Crystals of three elements: calculated band gaps

The band gaps shown in the table for 13 crystals of three elements are not measured but computed, using LDA as implemented in Quantum ESPRESSO. The structures used here were not relaxed with the same method but had been relaxed beforehand with r2SCAN+D3(BJ). While the other values are calculated, the mean atomic mass simply follows from the chemical formula of each crystal.

| crystal | structure | band gap (eV) | mean atomic mass (u) |
|---|---|---|---|
| ScHO2 | Pnma | 4.6 | 19.49 |
| InB5N6 | P-62m | 3.1 | 21.08 |
| Li2TeO3 | Cmm2 | 2.5 | 31.58 |
| AlBN2 | Pmm2 | 2.4 | 16.45 |
| Hg2TeO3 | Pma2 | 1.9 | 96.13 |
| Ag2TeO3 | Pma2 | 1.4 | 65.22 |
| ZrHfS4 | C2/m | 0.8 | 66.33 |
| Hf2TiS6 | C2/m | 0.4 | 66.36 |
| Hf3TeSe5 | P3m1 | 0.0 | 117.55 |
| In2TeSe | P-6m2 | 0.0 | 109.05 |
| VW3S8 | Pmm2 | 0.0 | 71.58 |
| Zn2PBr | P3m1 | 0.0 | 60.41 |
| Ga2GeTe4 | R-3m | 0.0 | 103.21 |

Crystals with a larger band gap tend to have a lower mean atomic mass, although this is a tendency rather than a strict rule. A counterexample is provided by Hg2TeO3, whose band gap of 1.9 eV is larger than the 0.0 eV of Zn2PBr, while its mean atomic mass (96.13 u) is nevertheless higher than the 60.41 u of Zn2PBr. If we separate out the 4 crystals that contain oxygen, their mean band gap is 2.6 eV, while the others average 0.7 eV.